### Density and volume per atom of crystals that contain magnesium

Using PET-OMat-S as implemented in UPET, we obtain the density and volume per atom of 16 crystals that contain magnesium, shown in the table. Only the mean atomic mass derives from the formula itself, not from the calculations.

```json
[
  {"crystal": "Mg2FeH6", "structure": "Fm-3m", "density (g/cm³)": 2.799, "volume per atom (Å³)": 7.3, "mean atomic mass (u)": 12.3},
  {"crystal": "Li4MgZnSiGeO8", "structure": "Pm", "density (g/cm³)": 3.325, "volume per atom (Å³)": 10.8, "mean atomic mass (u)": 21.6},
  {"crystal": "Mg4SiGe", "structure": "P4/mmm", "density (g/cm³)": 2.525, "volume per atom (Å³)": 21.7, "mean atomic mass (u)": 33.0},
  {"crystal": "MgZn5O6", "structure": "P3m1", "density (g/cm³)": 4.998, "volume per atom (Å³)": 12.4, "mean atomic mass (u)": 37.3},
  {"crystal": "Mg2Cu", "structure": "Fddd", "density (g/cm³)": 3.445, "volume per atom (Å³)": 18.0, "mean atomic mass (u)": 37.4},
  {"crystal": "Y2MgSiS6", "structure": "P-6m2", "density (g/cm³)": 3.045, "volume per atom (Å³)": 23.0, "mean atomic mass (u)": 42.3},
  {"crystal": "Mg2CdPCl3", "structure": "P4/mmm", "density (g/cm³)": 3.235, "volume per atom (Å³)": 21.9, "mean atomic mass (u)": 42.6},
  {"crystal": "MgSnO2", "structure": "Imma", "density (g/cm³)": 4.157, "volume per atom (Å³)": 17.5, "mean atomic mass (u)": 43.8},
  {"crystal": "CaMg3Se4", "structure": "Cm", "density (g/cm³)": 3.067, "volume per atom (Å³)": 29.0, "mean atomic mass (u)": 53.6},
  {"crystal": "Li2MgPb", "structure": "Heusler", "density (g/cm³)": 5.213, "volume per atom (Å³)": 19.5, "mean atomic mass (u)": 61.3},
  {"crystal": "MgZnCd2Se4", "structure": "P1", "density (g/cm³)": 4.756, "volume per atom (Å³)": 27.5, "mean atomic mass (u)": 78.8},
  {"crystal": "Mg2BeCd2HgSe6", "structure": "Pm", "density (g/cm³)": 4.971, "volume per atom (Å³)": 26.6, "mean atomic mass (u)": 79.7},
  {"crystal": "Mg4CdTe5", "structure": "R3m", "density (g/cm³)": 4.031, "volume per atom (Å³)": 34.9, "mean atomic mass (u)": 84.8},
  {"crystal": "MgHfSe3", "structure": "R-3", "density (g/cm³)": 6.006, "volume per atom (Å³)": 24.3, "mean atomic mass (u)": 87.9},
  {"crystal": "La2MgIn9", "structure": "P-3m1", "density (g/cm³)": 6.864, "volume per atom (Å³)": 26.9, "mean atomic mass (u)": 111.3},
  {"crystal": "MgHg3Te4", "structure": "P-43m", "density (g/cm³)": 6.497, "volume per atom (Å³)": 36.3, "mean atomic mass (u)": 142.1}
]
```

With 36.3 Å³, MgHg3Te4 tops the table in volume per atom, and Mg2FeH6 comes last with 7.3 Å³. The volume per atom and the mean atomic mass follow a common tendency, with a larger volume per atom generally going with a higher mean atomic mass. CaMg3Se4 departs from this trend: its volume per atom is larger than that of MgHfSe3 (29.0 Å³ against 24.3 Å³), yet its mean atomic mass is lower (53.6 u against 87.9 u). For the 3 crystals that contain oxygen, we find a mean volume per atom of 13.6 Å³. The remaining crystals average 24.4 Å³.